### The mean nearest-neighbour distance, density and maximum zone-centre phonon frequency without LO shift of crystals that contain boron, as calculated

The following table holds calculated values of the mean nearest-neighbour distance, density and maximum zone-centre phonon frequency without LO shift for 17 crystals that contain boron. The calculations were done with MACE-MPA-0 in MACE.

| crystal | structure | mean nearest-neighbour distance (Å) | density (g/cm³) | max. phonon at Γ, no LO shift (cm⁻¹) |
|---|---|---|---|---|
| Co10B4TeC | I422 | 2.04 | 8.6 | 555 |
| ScGaB2N4 | Amm2 | 1.73 | 4.4 | 824 |
| Hf3TiB4 | Cmmm | 2.36 | 9.5 | 501 |
| In3BN4 | P-43m | 1.83 | 6.8 | 654 |
| VAlB4 | Pmmm | 1.92 | 4.1 | 862 |
| FePdB | Cm | 2.15 | 9.0 | 496 |
| InBPN | P3m1 | 1.83 | 5.0 | 548 |
| LaScB6C6 | R3m | 1.67 | 4.0 | 1168 |
| Al4InBN6 | Cm | 1.81 | 4.1 | 871 |
| BPS4 | I-4 | 1.96 | 2.4 | 579 |
| RhB | NiAs type | 2.15 | 9.2 | 421 |
| YGa3B3 | R3m | 1.95 | 4.6 | 927 |
| AgPbBO4 | I-4 | 1.70 | 6.3 | 770 |
| SrGaBO4 | Pnma | 1.68 | 4.6 | 1221 |
| Al2NiB6 | R-3m | 1.91 | 4.0 | 672 |
| Ta2B | CdI2 type | 2.26 | 14.1 | 530 |
| Mn3CoB2 | Fmm2 | 2.12 | 7.9 | 468 |

Of all crystals listed, SrGaBO4 has the highest maximum zone-centre phonon frequency without LO shift, at 1221 cm⁻¹, and RhB the lowest, at 421 cm⁻¹. A tendency can be seen for the mean nearest-neighbour distance to be smaller where the maximum zone-centre phonon frequency without LO shift is higher. Against this tendency, YGa3B3 has a higher maximum zone-centre phonon frequency without LO shift than AgPbBO4 (927 cm⁻¹ against 770 cm⁻¹) and still a larger mean nearest-neighbour distance (1.95 Å against 1.70 Å). A mean maximum zone-centre phonon frequency without LO shift of 991 cm⁻¹ is found for the 3 crystals that contain gallium, compared with 650 cm⁻¹ for the rest.